**Band gap and electron affinity for a set of films that contain tellurium**

This table summarises the band gap and electron affinity of 13 films that contain tellurium. The values are not measured but were calculated with LAK in VASP 6.6.1. The crystal structures had been relaxed beforehand with r2SCAN.

| crystal | crystal structure | film | band gap (eV) | electron affinity (eV) |
|---|---|---|---|---|
| Cd3Te2Se(010) | Imm2 | 6.7 Å | 1.9 | 3.755 |
| SrTe(001) | – | 13 Å, Sr at the surface | 2.4 | 2.408 |
| GeSnTeSe(11-20) | R3m | 8.4 Å | 1.0 | 3.886 |
| MgCd2Te2Se(010) | Cm | 11.2 Å | 2.3 | 3.599 |
| Sn2TeSe(11-20) | R-3m | 8.7 Å | 1.0 | 3.649 |
| ZnHgTeSe(11-20) | P3m1 | 4.3 Å | 2.2 | 3.555 |
| HgCdTe2(11-20) | P3m1 | 4.6 Å | 2.1 | 3.378 |
| Hg5TeSe4(100) | I-4m2 | 8.8 Å | 0.8 | 4.552 |
| Ge6TeSe5(010) | Cm | 5.9 Å | 1.1 | 4.114 |
| GeTe(11-20) | R3m | 8.4 Å | 0.8 | 3.978 |
| Pb3TeSe2(001) | Immm | 13.2 Å | 1.3 | 3.450 |
| SrCaTe2(110) | P4/mmm | 9.7 Å | 2.4 | 2.394 |
| ZnTe(110) | zinc blende | 17.1 Å | 2.2 | 3.145 |

Although the electron affinity of MgCd2Te2Se(010) (3.599 eV) is close to that of Sn2TeSe(11-20) (3.649 eV), their band gap differs markedly: 2.3 eV against 1.0 eV. The electron affinity and the band gap move in opposite directions in most cases, though not in every pair of crystals. MgCd2Te2Se(010) departs from this trend. Its electron affinity is larger than that of HgCdTe2(11-20) (3.599 eV against 3.378 eV), yet its band gap is larger (2.3 eV against 2.1 eV). Of the crystals in the table, 3 contain germanium. Their mean band gap is 1.0 eV, while that of the remaining crystals is 1.9 eV.